Below you will find 6 phosphorus-doped crystals that contain oxygen with their maximum atomic spin moment, maximum gap near the Fermi level and distance to the site's neighbours, all of them computed with PBEsol in Quantum ESPRESSO 7.5.

| crystal | crystal structure | defect | max. spin moment of an atom (μB) | max. gap near the Fermi level (eV) | mean distance to neighbours (Å) |
|---|---|---|---|---|---|
| BaSrO2 | P-6m2 | P-doped, cell of 36 atoms | 0.404 | 1.3 | 2.87 |
| ZrO2 | P2_1/c | P-doped, cell of 24 atoms | 0.357 | 1.4 | 2.53 |
| Sr2ZrTiO6 | I4/m | P-doped, cell of 40 atoms | 0.323 | 0.9 | 2.40 |
| ZnCdSiO4 | I2_12_12_1 | P-doped, cell of 28 atoms | 0.310 | 0.7 | 2.21 |
| AlInO3 | P6_3/mmc | P-doped, cell of 30 atoms | 0.260 | 1.2 | 2.25 |
| Na3SbO3 | I-43m | P-doped, cell of 28 atoms | 0.233 | 1.5 | 2.43 |

P-doped BaSrO2 has the largest distance to the site's neighbours in the table, 2.87 Å, and P-doped ZnCdSiO4 the smallest, 2.21 Å. As a rule, a larger maximum gap near the Fermi level goes with a larger distance to the site's neighbours in this table, with some exceptions. This does not hold for P-doped Na3SbO3 and P-doped BaSrO2. Although P-doped Na3SbO3 has a larger maximum gap near the Fermi level, 1.5 eV against 1.3 eV, its distance to the site's neighbours of 2.43 Å is smaller than the 2.87 Å of P-doped BaSrO2.